Point defects in crystals that contain fluorine: gap between filled and empty levels and maximum atomic spin moment

We start with a table of 7 point defects in crystals that contain fluorine. Its columns show the gap between filled and empty levels and maximum atomic spin moment, each calculated with CP2K 2026.2 at the PBE level. Note for beginners: the structures were not relaxed with the same method. That step was done beforehand with r2SCAN.

| crystal | crystal structure | defect | gap between filled and empty levels (eV) | max. spin moment of an atom (μB) |
|---|---|---|---|---|
| ZnF2 | Pbcn | Zn vacancy, cell of 23 atoms | 0.000 | 0.15 |
| BaClF | P4/nmm | Ba vacancy, cell of 23 atoms | 0.000 | 0.00 |
| Li2TiF6 | P4_2/mnm | Bi-doped, cell of 36 atoms | 0.209 | 0.45 |
| K2NaAlF6 | Fm-3m | Zn-doped, cell of 40 atoms | 0.401 | 1.09 |
| MnF2 | P4_2/mnm | Fe-doped, cell of 24 atoms | 0.602 | 4.89 |
| PbF2 | fluorite | Sb-doped, cell of 24 atoms | 1.151 | 0.97 |
| CaF2 | fluorite | H interstitial, cell of 25 atoms | 3.377 | 0.71 |

As a rule, crystals with a larger maximum atomic spin moment also have a larger gap between filled and empty levels, though there are exceptions. Compared with the H interstitial in CaF2, Zn-doped K2NaAlF6 has the larger maximum atomic spin moment (1.09 μB against 0.71 μB), yet its gap between filled and empty levels of 0.401 eV is smaller than the 3.377 eV of the H interstitial in CaF2.